For 11 films that contain cadmium, the mean nearest-neighbour distance and surface energy given here were computed with PET-OMAD-S+D3(BJ), using UPET.

| crystal | crystal structure | film | mean nearest-neighbour distance (Å) | surface energy (J/m²) |
|---|---|---|---|---|
| Zn4CdS5(11-20) | R3m | 7.7 Å | 2.280 | 0.69 |
| CdPbTeSe(11-20) | P3m1 | 4.6 Å | 2.690 | 0.35 |
| MgZnCd2S4(010) | Cm | 4.0 Å | 2.332 | 0.60 |
| ZnCdSeS(11-20) | R3m | 8.1 Å | 2.350 | 0.64 |
| ZnCdHgS3(010) | Imm2 | 7.9 Å | 2.370 | 0.60 |
| ZnCd3Se4(010) | Cm | 4.2 Å | 2.468 | 0.49 |
| CdSnO3(11-20) | R-3 | 11.0 Å | 2.066 | 1.53 |
| CdS(10-10) | wurtzite | 7.2 Å | 2.442 | 0.59 |
| CdTe(110) | zinc blende | 9.2 Å | 2.750 | 0.47 |
| ZnBeCdSe3(11-20) | P3m1 | 4.0 Å | 2.290 | 0.50 |
| ZnCd3HgTe5(010) | Cm | 4.5 Å | 2.671 | 0.42 |

Of the crystals in the table, CdSnO3(11-20) has the highest surface energy, at 1.53 J/m², and CdPbTeSe(11-20) has the lowest, at 0.35 J/m². Crystals with a higher surface energy tend to have a smaller mean nearest-neighbour distance, though the trend is not strict. Compare ZnCdHgS3(010) with ZnBeCdSe3(11-20). The former has the higher surface energy, 0.60 J/m² against 0.50 J/m², but its mean nearest-neighbour distance is larger, 2.370 Å against 2.290 Å. Separating out the 3 crystals that contain tellurium gives a mean surface energy of 0.41 J/m² for that group and 0.70 J/m² for the remainder.